**Computed surface energy and mean nearest-neighbour distance for a set of films that contain oxygen**

For each of 12 films that contain oxygen, we calculated the surface energy and mean nearest-neighbour distance with MACE-MPA-0, using MACE, and the results are collected in the table below.

| crystal | crystal structure | film | surface energy (J/m²) | mean nearest-neighbour distance (Å) |
|---|---|---|---|---|
| Y2O3(11-20) | P-3m1 | 9.2 Å | 1.4 | 2.22 |
| Y2ScAlO6(11-20) | P-6m2 | 7.1 Å | 0.9 | 1.98 |
| LuYO3(11-20) | P3m1 | 7.3 Å | 1.4 | 2.15 |
| ZrO2(100) | I4_1/amd | 6.0 Å | 0.8 | 2.03 |
| NiO(001) | rock salt | 6.3 Å | 1.5 | 2.10 |
| HfVO4(110) | I4_1md | 7.1 Å | 0.8 | 1.89 |
| CeO2(111) | fluorite | 12.5 Å | 0.6 | 2.34 |
| Li2NbSbO6(11-20) | R-3 | 7.8 Å | 1.0 | 1.93 |
| Ba2LaTaO6(010) | C2/m | 12.1 Å | 1.1 | 2.17 |
| Al2SiGeO7(010) | Cm | 7.9 Å | 1.6 | 1.73 |
| MgO(110) | rock salt | 16.4 Å | 2.0 | 2.09 |
| LaTaN2O(110) | Fmmm | 5.6 Å | 1.0 | 2.05 |

The surface energy and the mean nearest-neighbour distance seem to vary independently in this set of crystals, with no clear pattern linking them. The surface energy ranges from 0.6 J/m² for CeO2(111) up to 2.0 J/m² for MgO(110).